Results of a calculation of lattice parameter b, lattice parameter a, refractive index and formation energy for crystals of space group P2_12_12

The table below lists the lattice parameter b, lattice parameter a, refractive index and formation energy of 7 crystals of space group P2_12_12, all of which were calculated with PBEsol in VASP 6.6.1.

| crystal | b (Å) | a (Å) | long-wavelength refractive index | formation energy (eV/atom) |
|---|---|---|---|---|
| HfTiO4 | 5.0622 | 4.6928 | 2.470 | -3.3741 |
| NbAlO4 | 4.9364 | 4.4917 | 2.350 | -2.8721 |
| ZrSiO4 | 4.9323 | 4.5026 | 2.172 | -2.9772 |
| HfSnO4 | 5.1780 | 4.8671 | 2.164 | -2.6892 |
| SnSiO4 | 4.9126 | 4.3691 | 2.036 | -2.1383 |
| NaAgH2O2 | 6.7798 | 6.3943 | 2.023 | -0.9507 |
| SiGeO4 | 4.6452 | 4.1980 | 1.992 | -2.2406 |

As a rule, though not without exceptions, the crystals with a higher formation energy are those with a lower refractive index. One pair that departs from this trend is NbAlO4 and ZrSiO4. Although the formation energy of NbAlO4 is higher (-2.8721 eV/atom compared with -2.9772 eV/atom), its refractive index of 2.350 is higher than the 2.172 found for ZrSiO4. Of all the crystals listed, HfTiO4 shows the highest refractive index (2.470) and SiGeO4 the lowest (1.992).